# Worked example: elastic constant C12 and lattice parameter a of crystals with the half-Heusler structure

The values in the table are not measured but calculated: elastic constant C12 and lattice parameter a for 10 crystals with the half-Heusler structure, obtained with SevenNet-0 in SevenNet. Unlike the other columns, the mean atomic mass comes straight from the formula and not from the calculations.

```json
[
  {"crystal": "AlCuAu", "mean atomic mass (u)": 95.8, "C12 (GPa)": 120, "a (Å)": 5.92},
  {"crystal": "TiNiSb", "mean atomic mass (u)": 76.1, "C12 (GPa)": 102, "a (Å)": 5.95},
  {"crystal": "HfCuSb", "mean atomic mass (u)": 121.3, "C12 (GPa)": 99, "a (Å)": 6.51},
  {"crystal": "TiNiSn", "mean atomic mass (u)": 75.1, "C12 (GPa)": 92, "a (Å)": 5.95},
  {"crystal": "AlInPd", "mean atomic mass (u)": 82.7, "C12 (GPa)": 82, "a (Å)": 6.21},
  {"crystal": "HfZnSb", "mean atomic mass (u)": 121.9, "C12 (GPa)": 81, "a (Å)": 6.66},
  {"crystal": "HfAgSn", "mean atomic mass (u)": 135.0, "C12 (GPa)": 77, "a (Å)": 6.72},
  {"crystal": "AlInHg", "mean atomic mass (u)": 114.1, "C12 (GPa)": 45, "a (Å)": 6.75},
  {"crystal": "MgHgBi", "mean atomic mass (u)": 144.6, "C12 (GPa)": 44, "a (Å)": 7.02},
  {"crystal": "LiMgBi", "mean atomic mass (u)": 80.1, "C12 (GPa)": 30, "a (Å)": 6.61}
]
```

In this set, no crystal has an elastic constant C12 above that of AlCuAu (120 GPa), and none has one below that of LiMgBi (30 GPa). On the whole, the lattice parameter a decreases as the elastic constant C12 increases. A case that runs against it is HfAgSn, whose elastic constant C12 of 77 GPa exceeds the 30 GPa of LiMgBi, while its lattice parameter a of 6.72 Å is larger than the value for LiMgBi, 6.61 Å.